**Calculated density of states near the Fermi level and work function of films that contain zinc**

The table below lists the density of states near the Fermi level and work function of 11 films that contain zinc, all calculated with PBE in GPAW. The crystal structures used here had been relaxed beforehand with PBEsol.

<table>
<tr><th>crystal</th><th>crystal structure</th><th>film</th><th>DOS within 0.2 eV of the Fermi level (states/eV per atom)</th><th>work function (eV)</th></tr>
<tr><td>ZnSiP2(11-20)</td><td>R3m</td><td>5.7 Å</td><td>0.390</td><td>5.38</td></tr>
<tr><td>ZnPt3(111)</td><td>–</td><td>9 Å, Zn at the surface</td><td>0.970</td><td>5.22</td></tr>
<tr><td>LiZnPt6(111)</td><td>–</td><td>9 Å, Li at the surface</td><td>0.963</td><td>4.90</td></tr>
<tr><td>ZnPt(001)</td><td>P2_13</td><td>9.7 Å</td><td>0.366</td><td>4.85</td></tr>
<tr><td>Zn2PdPt(110)</td><td>Pmmm</td><td>8.7 Å</td><td>0.314</td><td>4.80</td></tr>
<tr><td>ZnAlGa2Cu2(110)</td><td>–</td><td>8 Å, Zn at the surface</td><td>0.316</td><td>4.27</td></tr>
<tr><td>ScZn3(0001)</td><td>P6_3/mmc</td><td>4.3 Å</td><td>1.073</td><td>4.25</td></tr>
<tr><td>ZnCu(11-20)</td><td>R-3m</td><td>6.6 Å</td><td>0.376</td><td>4.25</td></tr>
<tr><td>NbZn2Fe(110)</td><td>P4/mmm</td><td>5.8 Å</td><td>0.779</td><td>4.20</td></tr>
<tr><td>Li3ZnGa2(010)</td><td>–</td><td>9 Å, Zn at the surface</td><td>0.425</td><td>4.17</td></tr>
<tr><td>ZnIn2(101)</td><td>I4/mcm</td><td>6.3 Å</td><td>0.518</td><td>4.05</td></tr>
</table>

- Of the crystals listed, ScZn3(0001) has the highest density of states near the Fermi level, 1.073 states/eV per atom, and Zn2PdPt(110) the lowest, 0.314 states/eV per atom.
- If the crystals are sorted by work function, their density of states near the Fermi level shows no clear pattern.
- Although the work function is almost equal for ZnCu(11-20) (4.25 eV) and NbZn2Fe(110) (4.20 eV), the density of states near the Fermi level differs markedly, 0.376 states/eV per atom against 0.779 states/eV per atom.